Here we list 11 crystals of space group Fmmm together with their volumes per atom. The values are results of rev-vdW-DF2 calculations that we run in CP2K 2026.2. Unlike the other values, the mean atomic mass follows directly from the formula.

```
crystal      volume per atom (Å³)  mean atomic mass (u)
Cs2Pt3Se4                  29.370                129.66
Cs2PdPt2Se4                29.323                119.81
Cs2Pd2PtSe4                29.170                109.96
Cs2Pd3Se4                  29.127                100.11
NbW2                       16.505                153.53
TaW2                       16.454                182.88
TaMo2                      16.392                124.28
TiW2                       15.930                138.52
WMo2                       15.818                125.25
AlW2                       15.599                131.55
C                           8.791                 12.01
```

Cs2Pt3Se4 shows the largest volume per atom in the table, at 29.370 Å³, while C has the smallest, at 8.791 Å³. Across the table, volume per atom and mean atomic mass vary without a clear pattern between them. For the 4 crystals that contain selenium, the mean volume per atom is 29.248 Å³. For all others it is 15.070 Å³.